Survey of distance to the site's neighbours and change in volume per atom across point defects in crystals that contain tin

This table reports calculated distance to the site's neighbours and change in volume per atom for 15 point defects in crystals that contain tin. All values come from PET-OMat-S calculations performed in UPET 0.3.1.

```
crystal	crystal structure	defect	mean distance to neighbours (Å)	change in volume (%)
SnC	P6_3mc	25% N	2.20	1.177
GeSnO4	Pmn2_1	Sb-doped, cell of 24 atoms	2.03	0.828
CoSn2	I4/mcm	25% Sb	3.18	0.701
FeCu2SnS4	Fmm2	Sb-doped, cell of 32 atoms	2.60	0.555
HfSnS4	I-4	Ga-doped, cell of 30 atoms	2.31	0.128
Ge3Sn	P-3m1	In-doped, cell of 32 atoms	2.67	-0.143
GeSn	Pm	6.25% P	2.60	-0.193
LaSn3	Cu3Au type	As-doped, cell of 32 atoms	3.36	-0.804
Si8GeSn	R3m	Al-doped, cell of 40 atoms	2.42	-0.961
Si3SnC4	P-43m	Ga-doped, cell of 32 atoms	2.02	-1.561
SnTe	rock salt	As-doped, cell of 32 atoms	2.99	-1.753
SiGe2Sn	R3m	Ga-doped, cell of 28 atoms	2.46	-1.913
HfSn3O8	Cmmm	Al-doped, cell of 24 atoms	1.97	-2.876
Au5Sn	R32	20% Pd	2.95	-3.162
Sn	diamond	12.5% Fe	2.60	-7.336
```

No consistent tendency in the distance to the site's neighbours can be read from the change in volume per atom for this set of crystals. Among the crystals in the table, SnC with 25% N has the largest change in volume per atom, at 1.177 %, and Sn with 12.5% Fe has the smallest change in volume per atom, at -7.336 %.